**Computed densities of states near the Fermi level of crystals of space group I4/mmm**

Calculations with PBE in Quantum ESPRESSO give the densities of states near the Fermi level of 17 crystals of space group I4/mmm. The table collects the results. Before these calculations, all structures were relaxed with PBEsol. Unlike the other columns, the mean atomic mass requires no calculation. The formula determines it.

| crystal | mean atomic mass (u) | DOS within 0.2 eV of the Fermi level (states/eV per atom) |
|---|---|---|
| NbW2 | 153.53 | 0.39 |
| Hf5C2N3 | 95.85 | 0.23 |
| SrPd2Ge2 | 89.14 | 0.55 |
| LaScGe | 85.50 | 1.28 |
| BaNi2As2 | 80.91 | 0.76 |
| Hf2TiN3 | 74.48 | 0.34 |
| Zr2TaN3 | 67.57 | 0.35 |
| Zr2TaC3 | 66.57 | 0.24 |
| CaFe2As2 | 60.32 | 0.48 |
| Si2Sn | 58.29 | 0.48 |
| YAg2B2C | 56.38 | 0.25 |
| YCo2Si2 | 52.59 | 0.53 |
| YNi2Si2 | 52.49 | 0.61 |
| Zr5C2N3 | 52.22 | 0.27 |
| Zr2TiN3 | 45.39 | 0.38 |
| YSc4N5 | 33.88 | 0.02 |
| Ti5C2N3 | 30.54 | 0.35 |

Of all entries, LaScGe has the highest density of states near the Fermi level (1.28 states/eV per atom). At the other end stands YSc4N5, with 0.02 states/eV per atom. For these crystals, the density of states near the Fermi level and the mean atomic mass appear to be unrelated. Going down the group in the series Ti5C2N3 0.35 states/eV per atom, Zr5C2N3 0.27 states/eV per atom, Hf5C2N3 0.23 states/eV per atom, the density of states near the Fermi level falls steadily.